**Debye temperature and formation energy of crystals that contain calcium**

Below are the Debye temperature and formation energy of 11 crystals that contain calcium. The calculations used PBEsol as implemented in VASP.

| crystal | elastic Debye temperature (K) | formation energy (eV/atom) |
|---|---|---|
| CaTl3 (Cu3Au type) | 138.76 | -0.2804 |
| Sr3CaZn2N4 (Amm2) | 370.40 | -0.6782 |
| Ca2BiCl (P3m1) | 152.80 | -1.3797 |
| CaAl2S4 (I-4) | 329.73 | -1.3851 |
| CaSnPbCl6 (P312) | 176.94 | -1.5163 |
| Ca3VSe4 (Pm-3m) | 338.86 | -1.5297 |
| CaPbO3 (R-3) | 355.42 | -1.8797 |
| CaHF (P4/nmm) | 539.41 | -2.2689 |
| Ca3AsF3 (Pm-3m) | 405.54 | -2.5725 |
| Ca3ZnO4 (Cmmm) | 532.21 | -2.5969 |
| CaMgSi2O6 (R-3) | 727.23 | -2.9092 |

The Debye temperature and the formation energy tend to move in opposite directions: a higher Debye temperature usually comes with a lower formation energy. Sr3CaZn2N4 and CaSnPbCl6 run counter to this tendency. The Debye temperature of Sr3CaZn2N4 (370.40 K) exceeds that of CaSnPbCl6 (176.94 K), whereas the formation energy of Sr3CaZn2N4 (-0.6782 eV/atom) is higher than that of CaSnPbCl6 (-1.5163 eV/atom). Averaged over the 3 crystals that contain oxygen, the formation energy is -2.4619 eV/atom. For the rest it is -1.4513 eV/atom.